**Results for crystals that contain platinum: formation energy and volume per atom**

You'll find 7 crystals that contain platinum listed below together with their formation energy and volume per atom, each calculated with PBEsol using VASP 6.6.1.

\begin{tabular}{lrrr}
\hline
crystal & structure & formation energy (eV/atom) & volume per atom (Å³) \\
\hline
BaPtBi & P2\_13 & -0.6659 & 31.58 \\
PdPt & Imm2 & -0.0277 & 14.73 \\
AlPt3 & P4/mbm & -0.7169 & 14.55 \\
Co7PtSi4 & Pmm2 & -0.4561 & 10.95 \\
ZrPt8 & I4/mmm & -0.5131 & 15.42 \\
MnFe3CoNiPt2 & Amm2 & -0.0716 & 12.36 \\
Nb6AlPt & P-4m2 & -0.3345 & 16.90 \\
\hline
\end{tabular}

The volume per atom and the formation energy seem to vary quite independently of each other in these crystals. The volume per atom hardly differs between PdPt (14.73 Å³) and AlPt3 (14.55 Å³), whereas the formation energy does: −0.0277 eV/atom for PdPt, −0.7169 eV/atom for AlPt3.